This table holds calculated values for 10 films with (0001) faces. It gives their work function, mean nearest-neighbour distance and surface energy. r2SCAN in the unnamed plane-wave code was used.

\begin{tabular}{lrrrrr}
\hline
crystal & crystal structure & film & work function (eV) & mean nearest-neighbour distance (Å) & surface energy (J/m²) \\
\hline
W4Mo(0001) & R-3m & 4.5 Å & 4.0 & 2.484 & 3.75 \\
Ba2Sr7(0001) & P-3m1 & 12.3 Å & 2.5 & 4.073 & 0.44 \\
WSiGe(0001) & P3\_212 & 6.7 Å & 4.4 & 2.525 & 1.73 \\
Mg3Sn(0001) & P6\_3/mmc & 7.7 Å & 3.6 & 3.133 & 0.53 \\
Mg2PtSn(0001) & P6\_3/mmc & 8.4 Å & 2.6 & 2.717 & 0.94 \\
Co(0001) & hcp & 10.1 Å & 5.0 & 2.423 & 2.28 \\
PaPt3(0001) & P6\_3/mmc & 10.1 Å & 4.3 & 2.850 & 1.44 \\
Ti3Ga(0001) & P6\_3/mmc & 20.7 Å & 4.1 & 2.783 & 2.12 \\
Cu(0001) & hcp & 8.2 Å & 4.8 & 2.509 & 1.56 \\
MoPb2(0001) & P6\_222 & 12.6 Å & 4.1 & 2.861 & 0.63 \\
\hline
\end{tabular}

The surface energy ranges from 0.44 J/m² for Ba2Sr7(0001) to 3.75 J/m² for W4Mo(0001). Crystals with a higher surface energy mostly have a smaller mean nearest-neighbour distance. One exception is Ti3Ga(0001). It has a higher surface energy than Cu(0001) (2.12 J/m² against 1.56 J/m²), but a larger mean nearest-neighbour distance (2.783 Å against 2.509 Å).